Table of volume per atom and density for crystals that contain gallium

Here are 12 crystals that contain gallium with their volume per atom and density. The values come from BLYP+D3 calculations run in SIESTA 5.4.2.

| crystal | volume per atom (Å³) | density (g/cm³) |
|---|---|---|
| Al2GaInO6 (R3) | 10.262 | 5.41 |
| Al2GaPN2 (Cm) | 13.979 | 3.62 |
| GaInN2 (P3m1) | 14.187 | 6.22 |
| Al2GaAsP2 (I-4m2) | 22.186 | 3.25 |
| Al2GaAs2P (Cm) | 23.146 | 3.64 |
| GaInP2 (P3m1) | 24.268 | 4.22 |
| GaInAs2 (P3m1) | 27.111 | 5.12 |
| Al2GaSb2P (Cm) | 27.350 | 4.03 |
| GaIn3Se2S2 (R3m) | 28.047 | 4.71 |
| Al2GaSb2As (I-4m2) | 28.437 | 4.30 |
| Ga4Sb3As (Cm) | 29.177 | 5.12 |
| GaAlSb2 (P3m1) | 30.997 | 4.56 |

The highest density belongs to GaInN2 (6.22 g/cm³), the lowest to Al2GaAsP2 (3.25 g/cm³). There is no clear trend linking density to volume per atom among these crystals. Mean atomic mass in u, divided by volume per atom in Å³, times 1.6605, gives the density in g/cm³. With volume per atom values of 13.979 Å³ and 14.187 Å³, Al2GaPN2 and GaInN2 are almost level. Their density is not, at 3.62 g/cm³ for Al2GaPN2 and 6.22 g/cm³ for GaInN2. Splitting the table: 5 crystals contain phosphorus, and their mean density is 3.75 g/cm³, against 5.06 g/cm³ for the remaining ones. Going down the group in GaInN2 6.22 g/cm³, GaInP2 4.22 g/cm³, GaInAs2 5.12 g/cm³, the density doesn't move in one direction all the way.